We calculate bulk modulus, formation energy, Young's modulus and lattice parameter c for 9 crystals of space group Pc that contain arsenic with PET-OMat-S, running UPET, and list the results below.

\begin{tabular}{lrrrr}
\hline
crystal & bulk modulus (GPa) & formation energy (eV/atom) & Young's modulus (GPa) & c (Å) \\
\hline
TaNbSbAs & 146 & -0.243 & 183 & 6.558 \\
Nb4SbAsN2 & 162 & -0.516 & 162 & 6.621 \\
AlBSbAs & 68 & 0.181 & 109 & 6.671 \\
Nb4Bi2SbAs & 122 & 0.022 & 135 & 6.744 \\
ZnSiSbAs & 56 & -0.054 & 83 & 7.115 \\
AlGaInAs3 & 57 & -0.334 & 84 & 7.205 \\
Al3Ga3Sb4As2 & 50 & -0.202 & 76 & 7.436 \\
GaIn2SbAsP & 47 & -0.152 & 58 & 7.462 \\
In4SbAs3 & 44 & -0.194 & 59 & 7.718 \\
\hline
\end{tabular}

We see a general tendency for a larger lattice parameter c to go with a lower bulk modulus. Compare Nb4SbAsN2 with TaNbSbAs: the lattice parameter c of Nb4SbAsN2 is larger (6.621 Å against 6.558 Å), and still its bulk modulus is higher, at 162 GPa against 146 GPa. For the 3 entries that contain niobium, the mean lattice parameter c comes to 6.641 Å. The other entries give 7.268 Å.